Below are the volume per atom and formation energy of 8 crystals that contain zirconium. They were calculated with PBEsol. The program was VASP. The mean atomic mass is fixed by the composition. It was not calculated.

```
crystal	structure	volume per atom (Å³)	formation energy (eV/atom)	mean atomic mass (u)
Sc2ZrNbAg4	Pmm2	18.42	-0.03	88.19
Zr3Hf2In	P-6m2	22.22	-0.08	124.25
ZrCoH2	Cmmm	8.47	-0.40	38.04
Zr4Pt7Ge6	Im-3m	16.61	-0.77	127.43
ZrSe2	P4_2/nmc	23.28	-1.10	83.06
Zr3HfTi2N6	Cm	10.95	-1.92	52.66
Zr2HfVO8	P-4m2	10.52	-3.19	44.99
Zr3Hf2O10	I4/mmm	10.72	-3.56	52.71
```

The table shows a tendency. The volume per atom mostly grows with the mean atomic mass. Zr4Pt7Ge6 and ZrSe2 form an exception. Zr4Pt7Ge6 has the higher mean atomic mass of the two, with 127.43 u against 83.06 u. Its volume per atom, however, is smaller, with 16.61 Å³ against 23.28 Å³. The volume per atom ranges from 8.47 Å³ for ZrCoH2 to 23.28 Å³ for ZrSe2.